### Minimum direct gaps of crystals that contain oxygen

Here we look at 15 crystals that contain oxygen. Their minimum direct gaps were calculated with G0W0@PBE, using ABINIT, and are given in the table. The structures we used were relaxed beforehand with a different method, r2SCAN. Unlike the other columns, the mean atomic mass is taken from the formula and not from the calculations.

| crystal | structure | mean atomic mass (u) | minimum direct gap (eV) |
|---|---|---|---|
| VInO4 | Cmmm | 38.29 | 1.5 |
| Ga2CuAgO4 | P-6m2 | 46.86 | 2.0 |
| SnO2 | P4_2/nmc | 50.24 | 2.2 |
| InPO4 | Cmmm | 34.96 | 2.8 |
| PbTiO3 | cubic perovskite | 60.61 | 2.8 |
| Sr3SeO2 | P-3m1 | 62.30 | 3.2 |
| Sc2CuAgO4 | P-6m2 | 40.67 | 3.3 |
| CaTiO3 | cubic perovskite | 27.19 | 3.8 |
| ScTaO4 | Cmmm | 48.32 | 4.1 |
| CaTiO3 | P4mm | 27.19 | 4.7 |
| CaTiO3 | R3m | 27.19 | 4.7 |
| CaZrO3 | cubic perovskite | 35.86 | 5.3 |
| CaHfO3 | cubic perovskite | 53.31 | 5.5 |
| ZrO2 | P4_2/nmc | 41.07 | 5.7 |
| HfO2 | P4_2/nmc | 70.16 | 6.4 |

The largest minimum direct gap we found belongs to HfO2, at 6.4 eV. The smallest belongs to VInO4, at 1.5 eV. The mean atomic mass and the minimum direct gap do not seem to be connected in any clear way here.